Calculated work function, mean nearest-neighbour distance and net spin moment per atom for films with (110) faces

The unnamed code was used with PBE to calculate work function, mean nearest-neighbour distance and net spin moment per atom. The calculations cover 9 films with (110) faces. The table below gives the results.

\begin{tabular}{lrrrrr}
\hline
crystal & crystal structure & film & work function (eV) & mean nearest-neighbour distance (Å) & net moment per atom (μB) \\
\hline
NaCr2S4(110) & P2/m & 14.9 Å & 4.9 & 2.3950 & 0.7 \\
Ni2PdPt(110) & Pmmm & 8.7 Å & 5.2 & 2.6036 & 0.6 \\
Fe2NiRu(110) & P4/mmm & 4.2 Å & 4.7 & 2.4459 & 1.9 \\
TiFe2Co3(110) & – & 12 Å, Ti at the surface & 4.2 & 2.4333 & 1.5 \\
Al5CoNi4(110) & P4/m & 4.6 Å & 4.4 & 2.4087 & 0.0 \\
MnAl2Ni(110) & P4/mmm & 9.9 Å & 4.6 & 2.4840 & 0.6 \\
FeCo(110) & – & 12 Å, Fe at the surface & 4.8 & 2.4292 & 2.3 \\
Al2CoCu(110) & P4/mmm & 10.2 Å & 4.7 & 2.4710 & 0.1 \\
FeNi(110) & P4/mmm & 3.5 Å & 4.6 & 2.4318 & 1.8 \\
\hline
\end{tabular}

The mean nearest-neighbour distance does not follow the net spin moment per atom in any clear way here.